For this table I ran Quantum ESPRESSO with PBEsol on 10 crystals of two elements and took their Poisson's ratio, Debye temperature and mean nearest-neighbour distance from the output.

```
crystal               Poisson's ratio  elastic Debye temperature (K)  mean nearest-neighbour distance (Å)
NbAl3 (I4/mmm)                 0.1752                         642.91                                 2.70
TiAl3 (Cu3Au type)             0.2278                         614.58                                 2.79
La3Y (Cu3Au type)              0.2405                         184.11                                 3.62
Sr2Si (Pnma)                   0.2504                         238.33                                 3.16
AlRu (P2_13)                   0.3187                         459.54                                 2.45
BaPd2 (cubic Laves)            0.3421                         225.76                                 2.96
CaF2 (Pnnm)                    0.3444                         392.13                                 2.24
SiGe (NiAs type)               0.3447                         313.22                                 2.60
NaP3 (R-3m)                    0.4416                         109.89                                 2.24
Ga2Hg (antifluorite)           0.4725                          70.77                                 2.76
```

Of all the crystals here, Ga2Hg has the highest Poisson's ratio, 0.4725, and NbAl3 the lowest Poisson's ratio, 0.1752. Where the Debye temperature is higher, the Poisson's ratio is mostly lower. CaF2 and La3Y don't fit the trend. Although CaF2 has the higher Debye temperature (392.13 K versus 184.11 K), its Poisson's ratio is higher: 0.3444 against 0.2405. Among the 3 crystals that contain aluminium, the mean Poisson's ratio is 0.2406, compared with 0.3480 for the remaining ones.